## Results for crystals that contain copper: bulk moduli

Below are 10 crystals that contain copper with their bulk moduli. The values come from calculations with LDA, run in the unnamed plane-wave code. The mean atomic mass is not a calculated result. It follows from the formula.

```json
[
  {"crystal": "Cu3Si", "structure": "I4/mmm", "mean atomic mass (u)": 54.7, "bulk modulus (GPa)": 183},
  {"crystal": "Cu3Pd", "structure": "Pm-3m", "mean atomic mass (u)": 74.3, "bulk modulus (GPa)": 199},
  {"crystal": "CuGa2", "structure": "P4/mmm", "mean atomic mass (u)": 67.7, "bulk modulus (GPa)": 103},
  {"crystal": "LaCu2", "structure": "AlB2 type", "mean atomic mass (u)": 88.7, "bulk modulus (GPa)": 80},
  {"crystal": "Al2Cu", "structure": "P4/mmm", "mean atomic mass (u)": 39.2, "bulk modulus (GPa)": 106},
  {"crystal": "CuInS2", "structure": "chalcopyrite", "mean atomic mass (u)": 60.6, "bulk modulus (GPa)": 84},
  {"crystal": "PtCu", "structure": "R-3m", "mean atomic mass (u)": 129.3, "bulk modulus (GPa)": 249},
  {"crystal": "MgCu2", "structure": "Fd-3m", "mean atomic mass (u)": 50.5, "bulk modulus (GPa)": 118},
  {"crystal": "TaCuN2", "structure": "R-3m", "mean atomic mass (u)": 68.1, "bulk modulus (GPa)": 230},
  {"crystal": "CuAl", "structure": "Pm-3m", "mean atomic mass (u)": 45.3, "bulk modulus (GPa)": 140}
]
```

No clear link between mean atomic mass and bulk modulus appears in these data. CuGa2 and TaCuN2 have nearly the same mean atomic mass, 67.7 u and 68.1 u. Their bulk modulus differs clearly, 103 GPa against 230 GPa.